To get a feel for how such data can be read, we start from a table of 9 crystals that contain calcium. Their density of states near the Fermi level, band gap and mean nearest-neighbour distance were calculated with r2SCAN in GPAW.

```
crystal             DOS within 0.2 eV of the Fermi level (states/eV per atom)  band gap (eV)  mean nearest-neighbour distance (Å)
Ca7La (P-6m2)                                                            1.43            0.0                                3.890
Ca4AlBi (P4mm)                                                           0.67            0.0                                3.222
CaCd (CsCl type)                                                         0.60            0.0                                3.304
CaMg2Pb (P4/mmm)                                                         0.53            0.0                                3.170
CaPd2Si2 (I4/mmm)                                                        0.49            0.0                                2.578
CaPd2P2 (I4/mmm)                                                         0.35            0.0                                2.484
BaCaPd4P4 (I4/mmm)                                                       0.30            0.0                                2.586
SrCaTa2O6 (Imm2)                                                         0.27            0.0                                2.118
CaCuP (P6_3/mmc)                                                         0.10            0.0                                2.565
```

There is a clear trend between the mean nearest-neighbour distance and the density of states near the Fermi level. On the whole, the crystals with a larger mean nearest-neighbour distance also show a higher density of states near the Fermi level. Not every pair follows the trend, however. CaCd has a larger mean nearest-neighbour distance than Ca4AlBi, with 3.304 Å compared with 3.222 Å, but its density of states near the Fermi level of 0.60 states/eV per atom is lower than the 0.67 states/eV per atom of Ca4AlBi. If we sort the table by mean nearest-neighbour distance, Ca7La comes out on top with 3.890 Å, and SrCaTa2O6 sits at the bottom with 2.118 Å.